## Crystals that contain phosphorus: volume per atom and density

The table lists the volume per atom and density of 12 crystals that contain phosphorus, calculated with PBE+D3(BJ) in VASP 6.6.1. Unlike the calculated properties, the mean atomic mass requires nothing beyond the formula.

```
crystal    structure  mean atomic mass (u)  volume per atom (Å³)  density (g/cm³)
LiInPCl          R3m                  47.0                22.248            3.511
ScIn2BiP2      P-6m2                  90.9                29.473            5.123
ZrPtP2F2          Pm                  64.4                17.960            5.952
ZrPtP2Cl2         Pm                  69.9                20.776            5.584
Ca3AsPO8         R3m                  27.2                12.124            3.731
Al2PN           Amm2                  24.7                14.220            2.889
B8P3N5          P3m1                  15.6                10.296            2.514
AgSbPCl         Amm2                  74.0                21.288            5.773
HgPSe3          C2/m                  93.7                25.070            6.206
Ga6PN5         P-6m2                  43.3                16.907            4.251
AlB5P2N4          Cm                  16.6                12.226            2.252
Al2PN            R3m                  24.7                14.858            2.764
```

The volume per atom ranges from 10.296 Å³ for B8P3N5 to 29.473 Å³ for ScIn2BiP2. There is a general tendency for the volume per atom to be larger where the mean atomic mass is higher. Compare ZrPtP2Cl2 (mean atomic mass 69.9 u, volume per atom 20.776 Å³) with LiInPCl (mean atomic mass 47.0 u, volume per atom 22.248 Å³). The mean atomic mass is higher for ZrPtP2Cl2, but the volume per atom is smaller, contrary to the tendency. Among the 5 crystals that contain nitrogen, the volume per atom averages 13.701 Å³, and among the others it averages 21.277 Å³.